### Calculated electronic permittivity and birefringence for crystals that contain lithium

The table lists 7 crystals that contain lithium with their electronic permittivity and birefringence. All values were calculated with r2SCAN+D3(BJ)-ATM in the unnamed plane-wave code.

```
crystal              electronic relative permittivity  birefringence, extraordinary less ordinary index
LiF (rock salt)                                 1.998                                             0.000
Li4ClF3 (Pm-3m)                                 2.242                                             0.000
Li4Cl3F (Pm-3m)                                 2.658                                             0.000
Li2O (antifluorite)                             2.733                                             0.000
LiCl (rock salt)                                2.858                                             0.000
KLiNb2O6 (R3m)                                  4.673                                            −0.118
LiTa2AgO6 (R3)                                  5.186                                            −0.020
```

An inverse trend is visible. Crystals with a higher electronic permittivity mostly show a lower birefringence. Not every pair follows this. LiTa2AgO6 has an electronic permittivity of 5.186, and KLiNb2O6 one of 4.673. The birefringence of LiTa2AgO6 is higher, however, at -0.020 compared with -0.118. Consider the 3 crystals that contain oxygen. Their mean electronic permittivity is 4.197. The remaining crystals average 2.439.